**Results for crystals that contain titanium: Young's modulus, Poisson's ratio and elastic constant C33**

Here we collect Young's modulus, Poisson's ratio and elastic constant C33 of 13 crystals that contain titanium, each value calculated with SevenNet-l3i5 using SevenNet 0.13.0.

```json
[
  {"crystal": "Ti4Co5Pt", "structure": "P4/mmm", "Young's modulus (GPa)": 104.6, "Poisson's ratio": 0.398, "C33 (GPa)": 269},
  {"crystal": "TiFe2BiO6", "structure": "R3", "Young's modulus (GPa)": 86.2, "Poisson's ratio": 0.390, "C33 (GPa)": 156},
  {"crystal": "HfTiGaCuO6", "structure": "R3", "Young's modulus (GPa)": 97.7, "Poisson's ratio": 0.390, "C33 (GPa)": 197},
  {"crystal": "TiAlCo2", "structure": "P4/mmm", "Young's modulus (GPa)": 159.8, "Poisson's ratio": 0.361, "C33 (GPa)": 239},
  {"crystal": "Ti3AlO6", "structure": "R3", "Young's modulus (GPa)": 169.2, "Poisson's ratio": 0.360, "C33 (GPa)": 261},
  {"crystal": "TiCo6W", "structure": "P-6m2", "Young's modulus (GPa)": 200.7, "Poisson's ratio": 0.355, "C33 (GPa)": 369},
  {"crystal": "Zr2TiN2O", "structure": "I4/mmm", "Young's modulus (GPa)": 228.2, "Poisson's ratio": 0.347, "C33 (GPa)": 548},
  {"crystal": "Ca2TiNbO6", "structure": "P4/mmm", "Young's modulus (GPa)": 191.8, "Poisson's ratio": 0.316, "C33 (GPa)": 331},
  {"crystal": "Ti3Co3Si2Ge", "structure": "P-62m", "Young's modulus (GPa)": 176.0, "Poisson's ratio": 0.312, "C33 (GPa)": 248},
  {"crystal": "CaSc2TiO6", "structure": "R3", "Young's modulus (GPa)": 175.4, "Poisson's ratio": 0.311, "C33 (GPa)": 224},
  {"crystal": "HfTiSiC", "structure": "R3m", "Young's modulus (GPa)": 194.1, "Poisson's ratio": 0.308, "C33 (GPa)": 268},
  {"crystal": "Ti3NbCN3", "structure": "P4mm", "Young's modulus (GPa)": 379.5, "Poisson's ratio": 0.285, "C33 (GPa)": 580},
  {"crystal": "Ti2PBr", "structure": "P-6m2", "Young's modulus (GPa)": 172.5, "Poisson's ratio": 0.110, "C33 (GPa)": 209}
]
```

The Young's modulus is highest for Ti3NbCN3 (379.5 GPa) and lowest for TiFe2BiO6 (86.2 GPa). The table shows the Young's modulus mostly following the elastic constant C33: higher elastic constant C33, higher Young's modulus. Ti4Co5Pt and CaSc2TiO6 do not fit the tendency. With the higher elastic constant C33 (269 GPa against 224 GPa), Ti4Co5Pt still has the lower Young's modulus (104.6 GPa against 175.4 GPa).